### Change in volume per atom, substitution energy and distance to the site's neighbours in a set of point defects in crystals that contain oxygen

The table below gives the change in volume per atom, substitution energy and distance to the site's neighbours of 15 point defects in crystals that contain oxygen. I calculated all values with MACE-MPA-0 in MACE 0.3.16.

```
crystal     crystal structure                      defect  change in volume (%)  substitution energy (eV)  mean distance to neighbours (Å)
CaSiO3                    P-1   B-doped, cell of 30 atoms                −2.427                      3.29                           1.5010
BaSr2Ti3O9              P-3m1  Cl-doped, cell of 30 atoms                 4.134                      2.72                           2.4167
Mg2Pt3O8                 R-3m  Bi-doped, cell of 26 atoms                 4.943                      3.27                           2.3848
ZnSnO3                    R3c  Ga-doped, cell of 40 atoms                 0.147                     −0.75                           1.9569
KNb4O5F                P4/mmm   B-doped, cell of 33 atoms                 1.451                      5.84                           2.1410
Ba2AlOsO6               Fm-3m   K-doped, cell of 30 atoms                −1.221                      2.59                           2.8192
Si2N2O                 Cmc2_1  Rh-doped, cell of 30 atoms                 1.758                      7.67                           1.9653
SnO2                 I4_1/amd  Nb-doped, cell of 30 atoms                 0.770                     −2.65                           2.0295
Ba3ZrSn2O9             P4/mmm   H-doped, cell of 30 atoms                 1.167                      3.41                           2.1382
ZrSO                    P2_13   N-doped, cell of 24 atoms                −0.668                      1.97                           2.8207
RbNaH2O2                   Pm  Ba-doped, cell of 36 atoms                 0.694                     −2.32                           3.0907
Mg4SiGeO8                Ima2  Na-doped, cell of 28 atoms                 2.492                      3.53                           2.2343
ThSeO                  P4/nmm  Te-doped, cell of 24 atoms                 1.742                      1.09                           3.3239
KPd2O3                   R-3m  Ba-doped, cell of 48 atoms                 0.205                     −1.84                           2.7181
MgZn5O6                  P3m1  Al-doped, cell of 36 atoms                −0.452                     −2.87                           1.8105
```

The distance to the site's neighbours does not follow the change in volume per atom in any evident way here. The defects are neutral, and their energies refer to atoms exchanged with the pure elements.